# Defect formation energy, outward shift of the neighbours and maximum gap near the Fermi level of tellurium vacancies in crystals that contain selenium: calculated values

We calculated the defect formation energy, outward shift of the neighbours and maximum gap near the Fermi level of 12 tellurium vacancies in crystals that contain selenium with r2SCAN, running the unnamed code, and the values are set out in the table below.

```
crystal      crystal structure                                             defect  defect formation energy (eV)  mean outward shift of neighbours (Å)  max. gap near the Fermi level (eV)
Cd4HgTe4Se                Imm2        Te vacancy (next to 4 Cd), cell of 29 atoms                          2.85                                  -0.4                                 1.1
Pb8Te4Se3S                C2/m         Te vacancy (site 1 of 2), cell of 31 atoms                          2.44                                  -0.1                                 0.3
Zn2BeTeSe2                P3m1                       Te vacancy, cell of 23 atoms                          3.94                                  -0.1                                 1.9
Zn2TeSe                  P-4m2                       Te vacancy, cell of 31 atoms                          3.16                                  -0.1                                 1.8
Zn2Hg3Te4Se                R3m         Te vacancy (site 4 of 4), cell of 29 atoms                          1.58                                  -0.2                                 0.4
Mo5Te2Se8                    –  Te vacancy (site 2 of 2), sheet, cell of 29 atoms                          2.31                                   0.0                                 0.8
Sn3Te2Se                 P-3m1                       Te vacancy, cell of 23 atoms                          1.87                                  -0.2                                 0.4
Cd2TeSe                  P-4m2                       Te vacancy, cell of 31 atoms                          2.63                                  -0.1                                 1.3
Cd3TeSe2                Cmc2_1                       Te vacancy, cell of 35 atoms                          2.96                                  -0.4                                 1.5
MgZn6Te2Se5                R3m        Te vacancy (next to 4 Zn), cell of 41 atoms                          3.06                                  -0.4                                 0.7
Mg2Zn4Te5Se               P3m1         Te vacancy (site 4 of 5), cell of 35 atoms                          3.50                                  -0.1                                 1.4
Ge2SnTe2Se                  Cm         Te vacancy (site 2 of 2), cell of 23 atoms                          1.96                                  -0.5                                 0.4
```

Where the defect formation energy was higher, the maximum gap near the Fermi level was mostly larger too. An exception was found in the Te vacancy in MgZn6Te2Se5 and the Te vacancy in Cd2TeSe. Although the defect formation energy was higher for the Te vacancy in MgZn6Te2Se5 (3.06 eV) than for the Te vacancy in Cd2TeSe (2.63 eV), the maximum gap near the Fermi level of the Te vacancy in MgZn6Te2Se5 was smaller: 0.7 eV against 1.3 eV. The maximum gap near the Fermi level ranged from 0.3 eV for the Te vacancy in Pb8Te4Se3S to 1.9 eV for the Te vacancy in Zn2BeTeSe2.

Each defect was neutral, and its energy was taken relative to the pure elements with which atoms were exchanged.